**Calculated minimum direct gaps for crystals of three elements**

We calculate the minimum direct gaps of 7 crystals of three elements with mBJ, running VASP 6.6.1, and collect the results in this table. The crystal structures come from an earlier relaxation with r2SCAN. The mean atomic mass does not come from the calculations. It follows directly from the formula.

```
crystal          mean atomic mass (u)  minimum direct gap (eV)
Sc2AlN3 (Immm)                  26.49                    2.521
SrBi2O6 (P-31m)                 66.84                    2.634
TiSi3O8 (Pmmm)                  21.68                    2.126
YHO2 (Pmn2_1)                   30.48                    6.659
YSc4N5 (C2/m)                   33.88                    1.714
ZrSiO4 (P2)                     30.55                    5.837
V2Pb3O8 (C2)                    65.50                    3.300
```

YHO2 has the largest minimum direct gap in the table, at 6.659 eV, and YSc4N5 has the smallest, at 1.714 eV. The mean atomic mass varies without any clear dependence on the minimum direct gap.